### Crystals that contain magnesium compared by effective electron mass and band gap

Using VASP 6.6.1 and r2SCAN, the effective electron mass and band gap were calculated for 8 crystals that contain magnesium, as listed in the table below. The structures used here come from an earlier relaxation with PBE. The mean atomic mass needs no calculation, since the formula alone fixes it.

```
crystal        structure  mean atomic mass (u)  electron mass (mₑ)  band gap (eV)
MgZn2SnO4           P3m1                 42.22                 0.5          0.405
Mg2Cd2SeS3          Cmmm                 56.07                 0.2          0.488
MgTeO                 R3                 55.97                 0.5          0.514
Mg3ZnSe2S2        I4/mmm                 45.04                 0.3          0.634
BaSrCaMgSn2O8       P3m1                 46.77                 0.4          2.575
MgCdMo2O8             P2                 38.05                 1.7          2.767
Mg4SiSnO8           C2/m                 26.57                 0.3          3.583
Mg2SiSnO6             R3                 29.14                 0.4          4.046
```

The largest band gap belongs to Mg2SiSnO6, and the smallest to MgZn2SnO4. The mean atomic mass mostly falls as the band gap rises. MgTeO does not fit this tendency. Its band gap is larger than that of MgZn2SnO4 (0.514 eV against 0.405 eV), yet its mean atomic mass is higher (55.97 u against 42.22 u). The 4 crystals that contain tin have a mean band gap of 2.652 eV, the others one of 1.101 eV. Not every crystal here has necessarily been made. Calculations like these cannot tell which ones can be, and some exist only on paper.